Computed ionisation energy and band gap for films with (10-10) faces

Using PBEsol as implemented in GPAW with local orbitals, we obtain the ionisation energy and band gap of 9 films with (10-10) faces, shown in the table.

```
crystal	crystal structure	film	ionisation energy (eV)	band gap (eV)
Pb6SeS5(10-10)	P-3m1	10.9 Å	4.7	0.75
ZnO(10-10)	wurtzite	14.0 Å	5.9	0.80
BaCl2(10-10)	P-62m	13.9 Å	6.9	4.60
PtTe2(10-10)	CdI2 type	3.5 Å	4.7	0.43
SiC(10-10)	P6_3mc	10.7 Å, H-capped	4.9	2.53
AgCl(10-10)	wurtzite	3.6 Å	5.4	1.86
CdSe(10-10)	wurtzite	7.4 Å	5.7	1.38
Sn3Te2Se(10-10)	P-3m1	7.6 Å	4.7	0.42
HgSe(10-10)	wurtzite	7.5 Å	5.3	0.60
```

With 4.60 eV, BaCl2(10-10) tops the table in band gap, and Sn3Te2Se(10-10) comes last with 0.42 eV. Crystals with a higher ionisation energy tend to have a larger band gap as well, although the trend is not strict. Compared with SiC(10-10), ZnO(10-10) has a higher ionisation energy (5.9 eV against 4.9 eV) but a smaller band gap (0.80 eV against 2.53 eV), contrary to the trend. Separating the 4 crystals that contain selenium from the rest gives mean values of band gap of 0.79 eV and 2.04 eV, respectively.